All values in the table are calculated. They cover the minimum optical phonon frequency and longitudinal speed of sound of 13 crystals of three elements and come from PET-OMAD-S runs in UPET 0.3.1.

```json
[
  {"crystal": "CdPbSe2 (P4/mmm)", "min. optical phonon at Γ (cm⁻¹)": 24.7, "longitudinal speed of sound (km/s)": 3.39},
  {"crystal": "Ge7Sn3Pb2 (Cm)", "min. optical phonon at Γ (cm⁻¹)": 20.2, "longitudinal speed of sound (km/s)": 3.46},
  {"crystal": "LuInPd2 (Heusler)", "min. optical phonon at Γ (cm⁻¹)": 81.7, "longitudinal speed of sound (km/s)": 3.69},
  {"crystal": "NaCdP (P6_3mc)", "min. optical phonon at Γ (cm⁻¹)": 35.0, "longitudinal speed of sound (km/s)": 3.92},
  {"crystal": "Ga2InAs3 (Imm2)", "min. optical phonon at Γ (cm⁻¹)": 53.3, "longitudinal speed of sound (km/s)": 4.28},
  {"crystal": "TiPt3Si4 (Pm)", "min. optical phonon at Γ (cm⁻¹)": 64.8, "longitudinal speed of sound (km/s)": 4.91},
  {"crystal": "LaCuO2 (R-3m)", "min. optical phonon at Γ (cm⁻¹)": 101.0, "longitudinal speed of sound (km/s)": 5.06},
  {"crystal": "Ta5NbC3 (P31m)", "min. optical phonon at Γ (cm⁻¹)": 122.8, "longitudinal speed of sound (km/s)": 5.10},
  {"crystal": "NbPtSi2 (Pmmm)", "min. optical phonon at Γ (cm⁻¹)": 47.4, "longitudinal speed of sound (km/s)": 5.29},
  {"crystal": "Hf4TiN5 (C2/m)", "min. optical phonon at Γ (cm⁻¹)": 107.2, "longitudinal speed of sound (km/s)": 5.94},
  {"crystal": "YGaN2 (Cm)", "min. optical phonon at Γ (cm⁻¹)": 79.4, "longitudinal speed of sound (km/s)": 5.97},
  {"crystal": "MgCu2N2 (P-3m1)", "min. optical phonon at Γ (cm⁻¹)": 127.9, "longitudinal speed of sound (km/s)": 6.00},
  {"crystal": "VGaC2 (P6_3mc)", "min. optical phonon at Γ (cm⁻¹)": 83.7, "longitudinal speed of sound (km/s)": 6.84}
]
```

- Crystals with a higher minimum optical phonon frequency tend to have a higher longitudinal speed of sound as well.
- One exception is LuInPd2, whose minimum optical phonon frequency of 81.7 cm⁻¹ is higher than the 47.4 cm⁻¹ of NbPtSi2, whilst its longitudinal speed of sound, 3.69 km/s, is lower than 5.29 km/s.
- The highest longitudinal speed of sound belongs to VGaC2 (6.84 km/s), the lowest longitudinal speed of sound to CdPbSe2 (3.39 km/s).